Density, maximum atomic spin moment and volume per atom across crystals that contain chromium

For 20 crystals that contain chromium, the density, maximum atomic spin moment and volume per atom below were calculated with r2SCAN in VASP. The column for mean atomic mass is derived from the formula alone.

```
crystal	density (g/cm³)	mean atomic mass (u)	max. spin moment of an atom (μB)	volume per atom (Å³)
TaCrWN3 (P3m1)	12.51	76.47	2.06	10.15
MgCrO3 (cubic perovskite)	4.05	24.86	1.95	10.20
ZrCr2CN2 (I4mm)	6.24	39.21	2.85	10.43
ZrHfCrN3 (P3m1)	9.30	60.62	2.58	10.83
CrNiO4 (Cmcm)	4.26	29.11	1.58	11.36
LaCrO3 (Pnma)	6.69	47.78	2.79	11.86
Ti2CrSiC4 (P3m1)	3.90	27.98	2.15	11.91
ZrCrO3 (Pnma)	5.32	38.24	3.68	11.94
NbCrN2 (P3m1)	6.01	43.23	2.23	11.94
NbCrO4 (I-4m2)	4.82	34.82	2.85	11.99
Na2CrNiF7 (Imma)	3.58	26.33	2.88	12.21
Cr5AlSi4 (P4/mmm)	5.35	39.93	2.44	12.38
CrRu2Si (Heusler)	9.19	70.56	2.23	12.75
TiCrCuS4 (Imma)	3.95	41.66	2.98	17.51
Cs2KCrF6 (Fm-3m)	4.31	47.09	2.85	18.16
MgCr2S4 (spinel)	3.24	36.65	3.07	18.79
CrGe2SeS2 (Immm)	4.89	56.72	3.80	19.27
Cr2HgS4 (spinel)	5.27	61.83	3.07	19.50
CrTe (NiAs type)	6.27	89.80	3.94	23.78
CsCrCl3 (C2/m)	3.39	58.25	3.75	28.53
```

The volume per atom tends to be larger where the maximum atomic spin moment is larger. ZrCrO3 runs against this: its maximum atomic spin moment is larger than that of Cs2KCrF6 (3.68 μB against 2.85 μB), but its volume per atom is smaller (11.94 Å³ against 18.16 Å³). Likewise, ZrCr2CN2 has a larger maximum atomic spin moment than NbCrN2 (2.85 μB against 2.23 μB), while its volume per atom is smaller: 10.43 Å³ against 11.94 Å³. The maximum atomic spin moment averages 2.27 μB over the 3 crystals that contain silicon and 2.88 μB over all others.